# Crystals of 5 elements: band gaps

The following table gives the band gaps of 9 crystals of 5 elements. The values are results of HSE06 calculations carried out in VASP 6.6.1. Structural relaxation preceded these calculations and was done with r2SCAN. The column of mean atomic mass derives from the formula alone, not from the calculations.

```json
[
  {"crystal": "CuAgHgGeSe4", "structure": "Aem2", "mean atomic mass (u)": 95.06, "band gap (eV)": 0.00},
  {"crystal": "ZnCuAgSnTe4", "structure": "I-4", "mean atomic mass (u)": 108.24, "band gap (eV)": 0.45},
  {"crystal": "CuAgHgSnS4", "structure": "I-4", "mean atomic mass (u)": 77.37, "band gap (eV)": 0.78},
  {"crystal": "ScAlGaInAs4", "structure": "Pm", "mean atomic mass (u)": 69.52, "band gap (eV)": 1.36},
  {"crystal": "HfCuAgHgS4", "structure": "I-4", "mean atomic mass (u)": 84.84, "band gap (eV)": 1.62},
  {"crystal": "CsRbAgAsCl6", "structure": "F-43m", "mean atomic mass (u)": 61.39, "band gap (eV)": 2.08},
  {"crystal": "Sc4AlGa2BN8", "structure": "P1", "mean atomic mass (u)": 29.32, "band gap (eV)": 2.70},
  {"crystal": "Mg2ZnCdSeS3", "structure": "Cm", "mean atomic mass (u)": 50.19, "band gap (eV)": 3.13},
  {"crystal": "KBaZrNbO6", "structure": "F-43m", "mean atomic mass (u)": 45.66, "band gap (eV)": 3.68}
]
```

No crystal in the table exceeds KBaZrNbO6 in band gap (3.68 eV), and none falls below CuAgHgGeSe4 (0.00 eV). Sorting the table by mean atomic mass shows the band gap decreasing for the most part. A departure from this is found for ZnCuAgSnTe4 and CuAgHgGeSe4. Although the mean atomic mass of ZnCuAgSnTe4 is higher (108.24 u versus 95.06 u), its band gap is larger (0.45 eV versus 0.00 eV). A mean band gap of 0.71 eV is found for the 4 crystals that contain copper, and of 2.59 eV for the rest.